### Minimum direct gap, ionisation energy and electron affinity for films that contain silicon

17 films that contain silicon are listed below with their minimum direct gap, ionisation energy and electron affinity. All values were calculated with HSEsol in VASP. The structures used here were first relaxed with PBE.

| crystal | crystal structure | film | minimum direct gap (eV) | ionisation energy (eV) | electron affinity (eV) |
|---|---|---|---|---|---|
| TiPtSi(110) | half-Heusler | 10.4 Å | 0.54 | 4.52 | 3.98 |
| Cd2Si2BiAs3(11-20) | – | 8 Å, Bi at the surface | 0.91 | 4.81 | 4.13 |
| Si3SnC4(11-20) | R3m | 6.4 Å | 1.44 | 5.78 | 4.53 |
| SiGe(110) | zinc blende | 7.9 Å, H-capped | 1.85 | 5.05 | 3.20 |
| Si2Ge3Sn(100) | I-4m2 | 4.1 Å, H-capped | 2.10 | 5.18 | 3.08 |
| Si5Ge(11-20) | P3m1 | 5.9 Å, H-capped | 2.10 | 5.27 | 3.17 |
| SiGeSn(010) | Cm | 6.3 Å, H-capped | 2.14 | 5.20 | 3.14 |
| Si5Te2O8(001) | – | 9 Å, Te at the surface | 2.52 | 6.31 | 3.89 |
| Si2Ge(11-20) | P3m1 | 3.9 Å, H-capped | 2.82 | 5.55 | 2.74 |
| Si3N4(0001) | P6_3/m | 5.9 Å | 3.54 | 7.05 | 3.51 |
| Si5Se2O8(001) | – | 9 Å, Se at the surface | 3.54 | 7.24 | 3.75 |
| Li4SiGeS6(010) | Cm | 5.9 Å | 3.57 | 6.53 | 3.06 |
| Si5S2O8(001) | – | 9 Å, S at the surface | 4.10 | 7.93 | 3.86 |
| SiC(10-10) | wurtzite | 8.0 Å, H-capped | 4.13 | 5.63 | 1.73 |
| TiSiO4(010) | Pmn2_1 | 9.0 Å | 4.76 | 8.85 | 4.36 |
| SiO2(010) | Pna2_1 | 14.2 Å | 5.38 | 9.36 | 4.00 |
| SiGeO4(001) | P2_1/c | 4.7 Å | 5.99 | 9.49 | 3.50 |

Where the minimum direct gap is larger, the ionisation energy is usually higher too. SiGeSn(010) runs against this: its minimum direct gap is larger than that of Si3SnC4(11-20) (2.14 eV against 1.44 eV), yet its ionisation energy is lower (5.20 eV against 5.78 eV). SiC(10-10) compared with Si3N4(0001) is an exception too. Although the minimum direct gap of SiC(10-10) is larger (4.13 eV against 3.54 eV), its ionisation energy is lower: 5.63 eV against 7.05 eV. Although Si5S2O8(001) and SiC(10-10) are close in minimum direct gap (4.10 eV and 4.13 eV), the ionisation energy of Si5S2O8(001) is 7.93 eV and that of SiC(10-10) is 5.63 eV.